Computed values of lattice parameter b and lattice parameter a for crystals of space group Cmm2 that contain selenium

Listed here are 17 crystals of space group Cmm2 that contain selenium together with their lattice parameter b and lattice parameter a, each calculated with PBEsol in GPAW.

```
crystal,b (Å),a (Å)
Li3TaTe2Se2,9.392,8.6641
TaAg3Te2Se2,9.024,8.5104
TaAu3Te2Se2,8.857,8.4455
ZrSnSe2S2,8.837,8.7110
SiGeSn2Se8,8.800,8.7428
Zn2Hg3Pb3Se8,8.786,8.7594
ZnCd3Te2Se2,8.761,8.6997
Ti2VWSe8,8.675,8.6075
TiNbV2Se8,8.663,8.6119
Zn2Cd3Hg3Se8,8.471,8.4693
Zn3CdTe2Se2,8.454,8.4122
Mg3Zn2Hg3Se8,8.425,8.4100
ZnCd3Se2S2,8.273,8.2150
Mg3CdSe2S2,8.250,8.2414
TaCu3Te2Se2,8.239,8.0243
ZnIn2Se2S2,8.087,7.8671
TaCu3Se2S2,7.951,7.6883
```

There is a general tendency for the lattice parameter b to be larger in crystals whose lattice parameter a is larger. Zn2Hg3Pb3Se8 and Li3TaTe2Se2 run against this tendency. Zn2Hg3Pb3Se8 has the larger lattice parameter a of the two (8.7594 Å against 8.6641 Å), yet its lattice parameter b is smaller (8.786 Å against 9.392 Å). Taking the 5 crystals that contain sulfur as a group gives a mean lattice parameter a of 8.1446 Å, compared with 8.5298 Å for the rest of the table.

Whether each of these crystals can be made is not settled by such calculations, and several exist only on paper.